Crystals of space group P-3m1 and their calculated transverse speed of sound and c-axis product of resistivity and mean free path

The following table reports calculated values of the transverse speed of sound and c-axis product of resistivity and mean free path for 15 crystals of space group P-3m1, obtained at the PBEsol level in VASP.

| crystal | transverse speed of sound (km/s) | c-axis product of resistivity and mean free path (×10⁻¹⁶ Ω m²) |
|---|---|---|
| VMoC2 | 5.250 | 7.235 |
| Zr3C2N | 5.144 | 22.747 |
| HfTi2CN2 | 4.721 | 13.147 |
| ZrNbC2 | 4.477 | 11.395 |
| Ta2NbC3 | 4.236 | 7.724 |
| TaVC2 | 4.205 | 7.537 |
| Ti3Al2Mo | 3.664 | 44.491 |
| NbAl2Ru3 | 3.604 | 17.246 |
| Al2Cu | 3.549 | 13.551 |
| AlGa2Co2 | 3.274 | 9.655 |
| Sc2Al3Ni | 3.040 | 11.310 |
| Ni2Pd | 2.931 | 5.453 |
| Y3Mg2Al | 2.849 | 16.871 |
| Ti3MoGe2 | 2.507 | 10.328 |
| NiPd | 2.354 | 6.707 |

Knowing the transverse speed of sound of a crystal in this set says little about its c-axis product of resistivity and mean free path, since the two vary without any evident pattern. Ti3Al2Mo and NbAl2Ru3 have nearly the same transverse speed of sound, 3.664 km/s and 3.604 km/s, but clearly different c-axis products of resistivity and mean free path, 44.491 ×10⁻¹⁶ Ω m² and 17.246 ×10⁻¹⁶ Ω m².